Computed minimum direct gap, electron affinity and ionisation energy across films with (100) faces

This table collects 13 films with (100) faces. Their minimum direct gap, electron affinity and ionisation energy were calculated with GPAW at the HSE06@PBE level. The structures used here were relaxed beforehand with r2SCAN.

| crystal | crystal structure | film | minimum direct gap (eV) | electron affinity (eV) | ionisation energy (eV) |
|---|---|---|---|---|---|
| AlInTl2Se4(100) | I-42m | 12.0 Å | 1.42 | 4.828 | 6.3 |
| Pb2SeS(100) | P4/nmm | 6.4 Å | 1.59 | 3.772 | 4.9 |
| Cs2PdI6(100) | I4/mmm | 9.2 Å | 1.77 | 4.774 | 6.5 |
| Si3Sn(100) | P2/m | 5.7 Å, H-capped | 2.02 | 3.228 | 5.2 |
| In2O3(100) | C2/m | 5.8 Å | 2.09 | 5.310 | 7.4 |
| RbKS3(100) | Cmc2_1 | 11.0 Å | 2.47 | 2.813 | 5.3 |
| AlGa2N3(100) | Cmc2_1 | 4.7 Å | 2.69 | 3.674 | 6.4 |
| GeSnO4(100) | I-4m2 | 5.8 Å | 3.25 | 4.764 | 7.7 |
| GeO2(100) | rutile | 8.9 Å | 4.04 | 5.755 | 9.8 |
| SrHBr(100) | P4/nmm | 12.5 Å | 4.73 | 1.218 | 5.9 |
| ZrO2(100) | P4_2/nmc | 7.2 Å | 5.41 | 1.709 | 7.1 |
| HfO2(100) | Pca2_1 | 7.8 Å | 5.94 | 2.420 | 8.4 |
| SiO2(100) | rutile | 6.3 Å | 6.73 | 3.384 | 10.1 |

Looking at minimum direct gap and ionisation energy side by side, most crystals with a larger minimum direct gap also show a higher ionisation energy. An example that goes the other way: the minimum direct gap of SrHBr(100) (4.73 eV) is larger than that of In2O3(100) (2.09 eV), and still SrHBr(100) has a lower ionisation energy, 5.9 eV compared with 7.4 eV.